The following table contains calculated values: the density of states near the Fermi level, volume per atom and density of 9 crystals of space group Pm-3m, obtained with LAK in VASP. The column with the mean atomic mass requires no calculation, since it is determined by the formula alone.

```json
[
  {"crystal": "Ba3InO", "DOS within 0.2 eV of the Fermi level (states/eV per atom)": 0.984, "volume per atom (Å³)": 35.0, "mean atomic mass (u)": 108.56, "density (g/cm³)": 5.150},
  {"crystal": "Ca3InO", "DOS within 0.2 eV of the Fermi level (states/eV per atom)": 0.581, "volume per atom (Å³)": 23.7, "mean atomic mass (u)": 50.21, "density (g/cm³)": 3.521},
  {"crystal": "Sc3TlB", "DOS within 0.2 eV of the Fermi level (states/eV per atom)": 0.823, "volume per atom (Å³)": 21.2, "mean atomic mass (u)": 70.01, "density (g/cm³)": 5.494},
  {"crystal": "Mg3CuO4", "DOS within 0.2 eV of the Fermi level (states/eV per atom)": 0.170, "volume per atom (Å³)": 9.4, "mean atomic mass (u)": 25.06, "density (g/cm³)": 4.448},
  {"crystal": "Sr3InO", "DOS within 0.2 eV of the Fermi level (states/eV per atom)": 0.776, "volume per atom (Å³)": 29.2, "mean atomic mass (u)": 78.74, "density (g/cm³)": 4.476},
  {"crystal": "TcN", "DOS within 0.2 eV of the Fermi level (states/eV per atom)": 0.651, "volume per atom (Å³)": 11.2, "mean atomic mass (u)": 55.50, "density (g/cm³)": 8.311},
  {"crystal": "TiGa3N4", "DOS within 0.2 eV of the Fermi level (states/eV per atom)": 0.279, "volume per atom (Å³)": 9.9, "mean atomic mass (u)": 39.13, "density (g/cm³)": 6.582},
  {"crystal": "Ni3HgC", "DOS within 0.2 eV of the Fermi level (states/eV per atom)": 0.796, "volume per atom (Å³)": 12.0, "mean atomic mass (u)": 77.74, "density (g/cm³)": 10.756},
  {"crystal": "Zn3SbN", "DOS within 0.2 eV of the Fermi level (states/eV per atom)": 0.158, "volume per atom (Å³)": 15.9, "mean atomic mass (u)": 66.38, "density (g/cm³)": 6.923}
]
```

Ba3InO shows the largest volume per atom in the table (35.0 Å³), while the smallest belongs to Mg3CuO4 (9.4 Å³). On the whole, the crystals with the higher mean atomic mass are also those with the larger volume per atom. Compare Ni3HgC with Ca3InO. The mean atomic mass is higher for Ni3HgC (77.74 u, against 50.21 u), while the volume per atom of Ni3HgC is smaller (12.0 Å³, against 23.7 Å³).